For 15 crystals that contain aluminium I calculated the minimum direct gaps with PBEsol, using FLEUR. The results are in the table. The mean atomic mass needs no calculation beyond the formula itself.

| crystal | structure | minimum direct gap (eV) | mean atomic mass (u) |
|---|---|---|---|
| AlB2N3 | I-4m2 | 3.439 | 15.10 |
| AlGa2InO6 | R3 | 2.710 | 37.72 |
| Al2Se3 | R-3c | 1.386 | 58.18 |
| Al2O3 | Pbcn | 5.500 | 20.39 |
| AlGa4InN6 | P3m1 | 1.038 | 42.06 |
| Al2InN3 | P3m1 | 1.159 | 35.13 |
| AlGa2As3 | Imm2 | 0.881 | 65.20 |
| AlGa2As3 | P3m1 | 0.645 | 65.20 |
| BaZrAl2O6 | I-42m | 3.028 | 37.85 |
| AlTlO2 | Fd-3m | 2.414 | 65.84 |
| ScAlO3 | R3c | 4.827 | 23.99 |
| Al2GaN3 | P3m1 | 2.951 | 27.62 |
| ScAlN2 | P-6m2 | 1.782 | 24.99 |
| CdAl2O4 | spinel | 2.725 | 32.91 |
| Al2InSb2As | P3m1 | 0.219 | 81.20 |

Sorting by mean atomic mass roughly reverses the order by minimum direct gap, since higher mean atomic masses tend to come with smaller minimum direct gaps. One pair that does not fit is BaZrAl2O6 (mean atomic mass 37.85 u, minimum direct gap 3.028 eV) and ScAlN2 (mean atomic mass 24.99 u, minimum direct gap 1.782 eV). The mean atomic mass of BaZrAl2O6 is higher, and still its minimum direct gap is larger. I split the table: the 3 crystals that contain arsenic average 0.582 eV in minimum direct gap, the remaining ones 2.747 eV. Some of these crystals exist only on paper, and calculations of this kind cannot show which of them can be made.